Net spin moment per atom and Fermi velocity of crystals of space group R3m

For 7 crystals of space group R3m, the net spin moment per atom and Fermi velocity listed here come from calculations with SCAN, carried out in VASP. Before these calculations, the crystal structures had been relaxed with a different method, PBEsol. The mean atomic mass listed in the table is not a result of the calculations. It follows directly from the chemical formula.

| crystal | net moment per atom (μB) | mean Fermi velocity (×10⁵ m/s) | mean atomic mass (u) |
|---|---|---|---|
| NaTiBrN | 0.2 | 2.480 | 41 |
| TaCrCN | 0.5 | 6.121 | 65 |
| TiCrCN | 0.6 | 4.004 | 31 |
| Co2NiCu | 1.0 | 3.732 | 60 |
| Fe2AsCl | 1.2 | 1.849 | 56 |
| Fe2AsBr | 1.3 | 1.834 | 67 |
| Fe2AsI | 1.3 | 2.397 | 78 |

Averaged over the 3 crystals that contain nitrogen, the net spin moment per atom comes to 0.4 μB. The remaining crystals average 1.2 μB. In most cases, the crystals with the larger net spin moment per atom turn out to be the ones with the lower Fermi velocity. The trend does not always hold. TiCrCN has a larger net spin moment per atom than NaTiBrN (0.6 μB against 0.2 μB), yet its Fermi velocity is higher: 4.004 ×10⁵ m/s compared with 2.480 ×10⁵ m/s.